Crystals of space group Fm-3m: calculated volume per atom and maximum atomic spin moment

The following table summarises calculated volume per atom and maximum atomic spin moment for 8 crystals of space group Fm-3m, obtained with PBE+U in VASP.

```
crystal    volume per atom (Å³)  max. spin moment of an atom (μB)
MnNi7O8                     9.6                              4.55
EuGdB12                    10.1                              6.90
RbFeCu2F6                  18.1                              4.42
Rb2CrInF6                  18.9                              2.95
CrTl3F6                    19.4                              2.92
Cs2NaGdF6                  19.9                              6.83
Cs2RbCrF6                  20.5                              2.91
Cs3CrF6                    22.1                              2.92
```

Sorting the crystals by volume per atom reveals a general tendency for the maximum atomic spin moment to be smaller where the volume per atom is larger. A counterexample is provided by Cs2NaGdF6, whose volume per atom of 19.9 Å³ is larger than the 18.1 Å³ of RbFeCu2F6, while its maximum atomic spin moment of 6.83 μB is larger than that of RbFeCu2F6, which is 4.42 μB. Among all entries, the largest maximum atomic spin moment is found for EuGdB12 and the smallest maximum atomic spin moment for Cs2RbCrF6, with values of 6.90 μB and 2.91 μB respectively. The 4 crystals that contain chromium have a mean maximum atomic spin moment of 2.92 μB, while the mean for the remaining crystals is 5.67 μB.